# Crystals of two elements compared by maximum zone-centre phonon frequency without LO shift and bulk modulus

Below are maximum zone-centre phonon frequency without LO shift and bulk modulus for 12 crystals of two elements. All values come from r2SCAN+rVV10 calculations run in VASP.

```
crystal,structure,"max. phonon at Γ, no LO shift (cm⁻¹)",bulk modulus (GPa)
PdBi2,I4/mmm,99.2,60.45
CO2,rutile,2388.8,12.68
ZrSi,rock salt,355.0,118.12
SiGe,zinc blende,417.5,88.00
AlIr,CsCl type,300.3,258.06
AlPt,CsCl type,229.3,209.97
InSb,wurtzite,179.5,45.19
NiSi2,fluorite,337.3,165.66
AlN,P-6m2,879.8,110.15
MgAg,CsCl type,212.4,74.14
GeS,Pnma,339.9,29.56
MgAu,CsCl type,207.2,96.66
```

CO2 and PdBi2 mark the two ends of the range in maximum zone-centre phonon frequency without LO shift, with 2388.8 cm⁻¹ and 99.2 cm⁻¹. Compared crystal by crystal, bulk modulus and maximum zone-centre phonon frequency without LO shift follow no recognizable pattern.